Lattice parameter a and density of states near the Fermi level, calculated with PBE+D3(BJ) in GPAW 26.7.0, for 12 crystals of space group P3m1 that contain chlorine. Values are below.

| crystal | a (Å) | DOS within 0.2 eV of the Fermi level (states/eV per atom) |
|---|---|---|
| CdHgAsCl | 4.471 | 0.161 |
| AuSbI2Cl2 | 4.338 | 0.628 |
| AgSbI2Cl2 | 4.301 | 0.512 |
| CuSbI2Cl2 | 4.146 | 0.657 |
| NbSbP2Cl2 | 3.470 | 0.540 |
| NbBi2SbCl2 | 3.318 | 0.562 |
| NbPCl | 3.316 | 0.764 |
| TaPbPCl | 3.309 | 0.354 |
| HfSbCl | 3.261 | 0.550 |
| NbBiCl | 3.234 | 0.566 |
| NbSbCl | 3.166 | 0.531 |
| TaSbCl | 3.147 | 0.429 |

Density of states near the Fermi level shows no clear dependence on lattice parameter a in these rows. Series with one element swapped down its group: CuSbI2Cl2 4.146 Å, AgSbI2Cl2 4.301 Å, AuSbI2Cl2 4.338 Å. Each step raises lattice parameter a. NbPCl and TaPbPCl have nearly the same lattice parameter a (3.316 Å and 3.309 Å). Their densities of states near the Fermi level differ clearly: 0.764 states/eV per atom and 0.354 states/eV per atom. CdHgAsCl has the largest lattice parameter a in the table, 4.471 Å. TaSbCl has the smallest, 3.147 Å.